# Crystals that contain lead compared by density and volume per atom

This table holds density and volume per atom for 17 crystals that contain lead. The values come from LDA calculations in VASP 6.6.1. No calculation enters the mean atomic mass, which follows from the formula.

```
crystal,density (g/cm³),mean atomic mass (u),volume per atom (Å³)
Pd8Ge4SnPb3 (Cm),11.1,117.64,17.603
PbO (rock salt),11.0,111.60,16.864
CaPb3 (Cu3Au type),9.9,165.42,27.698
SnPbBi2 (R3m),9.9,185.97,31.332
NbAlPb2O6 (P4/mmm),8.8,63.03,11.855
BePbN2 (I-42d),8.7,61.06,11.643
PbTiO3 (I4/mcm),8.6,60.61,11.758
ZrTi2Pb3O9 (Cm),8.3,63.50,12.708
Pb2SeS (R3m),8.3,131.36,26.335
SnPb5Se3S3 (Cm),7.9,123.98,26.012
PbClF (P4/nmm),7.6,87.22,19.004
PbGeO3 (Cm),7.6,65.57,14.300
Ta3PbS6 (P6_3/mcm),7.5,94.24,20.772
Cd2Hg3PbSe3S3 (P31m),6.9,113.91,27.470
PbSnS2 (R-3m),6.7,97.51,24.069
CdPbSe2 (P3m1),6.2,119.39,31.743
PbTe (zinc blende),6.1,167.40,45.414
```

- The mean atomic mass tends to be higher where the volume per atom is larger.
- Compare PbSnS2 and Pd8Ge4SnPb3: the volume per atom is 24.069 Å³ against 17.603 Å³, the mean atomic mass 97.51 u against 117.64 u, so PbSnS2 combines a larger volume per atom with a mean atomic mass that is lower.
- The volume per atom averages 13.497 Å³ over the 5 crystals that contain oxygen and 25.758 Å³ over all others.

That a crystal appears here does not mean it can be made. Some exist only on paper, and these calculations do not decide the question.